Calculations with PBEsol in VASP gave the density, minimum direct gap, Debye temperature and Young's modulus of 13 crystals of three elements, which are listed here.

```
crystal                density (g/cm³)  minimum direct gap (eV)  elastic Debye temperature (K)  Young's modulus (GPa)
Tl2SnF6 (Fm-3m)                   6.63                     4.29                          120.9                   16.1
NbInO4 (P2/c)                     6.24                     3.39                          469.8                  173.2
Sr2CaO3 (P-3m1)                   4.62                     3.37                          489.3                  157.8
VInO4 (Cmcm)                      4.68                     3.09                          414.9                  106.8
Mg3ZnSe4 (P-43m)                  3.74                     2.08                          243.9                   46.1
MgZnSe2 (Pmc2_1)                  4.24                     1.81                          247.0                   52.0
Sc5AlN6 (R32)                     3.67                     1.56                          635.1                  190.8
VCoSn (half-Heusler)              8.07                     1.16                          365.7                  161.9
RbMgSb (P4/nmm)                   3.85                     1.12                          195.2                   34.6
Mg4SnN4 (P-43m)                   3.84                     0.83                          635.1                  193.9
Cd3HgS4 (P-43m)                   5.54                     0.58                          200.8                   46.5
Mg2AsP7 (P1)                      2.86                     0.47                          430.3                   88.7
NaAlGe (half-Heusler)             3.24                     0.24                          386.3                   82.3
```

Where the Debye temperature is higher, the Young's modulus is usually higher as well. The tendency does not hold for Mg2AsP7 and VCoSn. The Debye temperature of Mg2AsP7 is higher, 430.3 K against 365.7 K, but its Young's modulus, 88.7 GPa, is lower than that of VCoSn, 161.9 GPa.